Crystals with the hcp structure: lattice parameter c and Debye temperature

For 7 crystals with the hcp structure we ran SevenNet-0 calculations in SevenNet 0.13.0. The table shows the resulting lattice parameter c and Debye temperature.

| crystal | c (Å) | elastic Debye temperature (K) |
|---|---|---|
| Ti | 4.70 | 182.80 |
| Al | 4.69 | 375.80 |
| Pt | 4.58 | 199.94 |
| Pd | 4.56 | 263.68 |
| Ni | 4.06 | 464.57 |
| Co | 4.01 | 397.85 |
| Fe | 3.89 | 425.79 |

The largest lattice parameter c in the table belongs to Ti (4.70 Å). The smallest lattice parameter c belongs to Fe (3.89 Å). On the whole, a higher Debye temperature goes with a smaller lattice parameter c in this table. Expect some exceptions. An example that breaks the pattern: Al (Debye temperature 375.80 K, lattice parameter c 4.69 Å) and Pt (Debye temperature 199.94 K, lattice parameter c 4.58 Å). Although the Debye temperature of Al is higher, its lattice parameter c is larger.